Calculated ionisation energy and band gap of films with (11-20) faces

The following table summarises the ionisation energy and band gap of 13 films with (11-20) faces, each calculated with PBEsol as implemented in VASP 6.6.1.

\begin{tabular}{lrrrr}
\hline
crystal & crystal structure & film & ionisation energy (eV) & band gap (eV) \\
\hline
Al2CuSiN4(11-20) & P-6m2 & 6.3 Å & 5.2 & 0.431 \\
Al4Ga2Bi3Sb3(11-20) & – & 9 Å, Bi at the surface & 4.3 & 0.451 \\
CuH(11-20) & wurtzite & 8.5 Å & 4.6 & 0.745 \\
SiGe3Sn2(11-20) & P3m1 & 8.4 Å, H-capped & 4.5 & 0.904 \\
In2SbAs(11-20) & P3m1 & 8.9 Å & 4.9 & 0.965 \\
HfTeO(11-20) & P3m1 & 5.3 Å & 5.3 & 1.066 \\
In5Sb3As2(11-20) & R3m & 4.5 Å & 4.9 & 1.186 \\
Ga2InP3(11-20) & P3m1 & 7.9 Å & 5.3 & 1.200 \\
In4As2PN(11-20) & R3m & 4.1 Å & 5.4 & 1.550 \\
Ag2BrCl(11-20) & R-3m & 3.9 Å & 6.0 & 1.651 \\
Cd2Hg2Te3Se(11-20) & P3m1 & 4.5 Å & 5.4 & 1.788 \\
LiGaS2(11-20) & – & 8 Å, S at the surface & 6.1 & 2.085 \\
CdSe(11-20) & wurtzite & 4.3 Å & 5.9 & 2.159 \\
\hline
\end{tabular}

In most cases, a higher ionisation energy goes together with a larger band gap. Al2CuSiN4(11-20) is an exception to this trend: its ionisation energy is higher than that of SiGe3Sn2(11-20) (5.2 eV against 4.5 eV), yet its band gap is smaller (0.431 eV against 0.904 eV). The largest band gap in the table belongs to CdSe(11-20), with 2.159 eV, and the smallest band gap to Al2CuSiN4(11-20), with 0.431 eV.